**Computed density, volume per atom and formation energy for crystals of three elements**

For 14 crystals of three elements, the density, volume per atom and formation energy were computed with SevenNet-l3i5 using SevenNet 0.13.0, and the results are given in the table. The chemical formula fixes the mean atomic mass, so this quantity requires no calculation.

```
crystal,structure,density (g/cm³),volume per atom (Å³),formation energy (eV/atom),mean atomic mass (u)
In2SbAs,P3m1,5.36,33.01,-0.16,107
CdSiSb2,I-42d,5.08,31.37,0.06,96
BaTiTe3,P6_3/mmc,6.01,31.36,-1.13,114
TaGe3Sn4,P3m1,6.13,29.57,0.40,109
Y6SnPb,P4/mmm,6.18,28.85,-0.35,107
CuSbSe2,R3m,5.31,26.86,-0.06,86
EuCd2As2,P-3m1,6.77,25.83,-0.64,105
LuTeF,R-3m,7.56,23.54,-2.51,107
Al4Ga8C3,C2,4.00,19.42,0.20,47
ZrTi3Si8,Cm,4.23,15.02,-0.59,38
NiPdSi2,P2_1/m,6.72,13.68,-0.50,55
Al2CuIr,Cmme,9.47,13.58,-0.68,77
Mg4Ta2O9,P321,5.80,11.50,-2.71,40
CrW7N8,P3m1,14.99,10.04,-0.30,91
```

A larger volume per atom tends to go with a higher mean atomic mass, although the relation is not strict. Compared with CrW7N8, Al4Ga8C3 has a larger volume per atom (19.42 Å³ versus 10.04 Å³) but a lower mean atomic mass (47 u versus 91 u), contrary to the general pattern.